Computed maximum shift of a host atom and outward shift of the neighbours of selected point defects in crystals that contain phosphorus

The table lists the maximum shift of a host atom and outward shift of the neighbours of 11 point defects in crystals that contain phosphorus, calculated with SevenNet-l3i5 in SevenNet 0.13.0.

| crystal | crystal structure | defect | max. shift of a host atom (Å) | mean outward shift of neighbours (Å) |
|---|---|---|---|---|
| AlIn2P2N | P3m1 | Al vacancy, cell of 23 atoms | 2.237 | −0.653 |
| MgZn2As2P4 | P-42m | Zn vacancy, cell of 35 atoms | 1.751 | 0.530 |
| Al6AsP5 | P3m1 | P vacancy (site 2 of 5), cell of 35 atoms | 0.690 | −0.314 |
| Na6BiP | P-6m2 | Na vacancy (11-fold site), cell of 23 atoms | 0.431 | −0.097 |
| YZn3P3 | P6_3/mmc | Y vacancy, cell of 41 atoms | 0.413 | 0.070 |
| Sc3Al3Ga2P8 | Cmm2 | Ga-on-P antisite (next to 2 Al, 1 Ga and 1 Sc), cell of 32 atoms | 0.410 | 0.075 |
| AlGa2In3P6 | P3m1 | P vacancy (site 5 of 6), cell of 35 atoms | 0.398 | −0.268 |
| In8As7P | R3 | As-on-In antisite (site 1 of 4), cell of 32 atoms | 0.297 | −0.144 |
| TaWMoP3 | P3m1 | Ta-on-W antisite, cell of 24 atoms | 0.099 | 0.029 |
| LuPO4 | I4_1/amd | Lu vacancy, cell of 35 atoms | 0.093 | 0.074 |
| Sc2P3H3O9 | P6_3/m | H vacancy, cell of 33 atoms | 0.035 | 0.021 |

The outward shift of the neighbours of the Zn vacancy in MgZn2As2P4, 0.530 Å, is the maximum of the set. The minimum, −0.653 Å, belongs to the Al vacancy in AlIn2P2N. Outward shift of the neighbours and maximum shift of a host atom show no systematic correlation here. Averaged over the 3 crystals that contain indium, the outward shift of the neighbours is −0.355 Å. The other crystals average 0.049 Å.